### Formation energy and Young's modulus of crystals that contain antimony

The table lists formation energy and Young's modulus for 16 crystals that contain antimony, calculated with PET-MAD-S 1.6 in UPET.

| crystal | structure | formation energy (eV/atom) | Young's modulus (GPa) |
|---|---|---|---|
| Al2GaSbAs2 | I-4m2 | -0.4106 | 87.94 |
| Al3GaBiSb3 | Pmm2 | -0.1847 | 67.09 |
| GaIn3Sb2As2 | Cm | -0.2982 | 63.30 |
| AlGa2In3Sb6 | Cm | -0.2151 | 61.02 |
| Sb4As2PNF2 | Cm | -0.4052 | 31.46 |
| CaGa2Sb2 | R-3m | -0.5637 | 64.64 |
| GaIn3Sb3As | Amm2 | -0.2603 | 58.40 |
| Y4Mg2Ge3Sb | Amm2 | -0.8811 | 111.17 |
| AlGa5Sb6 | Cm | -0.2381 | 69.84 |
| Zr3W3Sb2 | R32 | -0.0344 | 182.56 |
| K6BiSb | P-6m2 | -0.5552 | 18.94 |
| Ga2In2SbP3 | Pm | -0.2944 | 82.49 |
| AlGa3Sb4 | P-4m2 | -0.2417 | 69.63 |
| B4SbAsP2 | Cm | -0.0975 | 281.72 |
| MgSn2Sb2 | R-3m | -0.1182 | 58.77 |
| BaPd2SbP | P4mm | -0.8248 | 62.71 |

The highest Young's modulus belongs to B4SbAsP2, at 281.72 GPa, and the lowest Young's modulus to K6BiSb, at 18.94 GPa. A plot of Young's modulus against formation energy for these crystals would show scatter rather than a trend.

Such calculations cannot tell whether all of these crystals can be prepared. Some of them are known only on paper.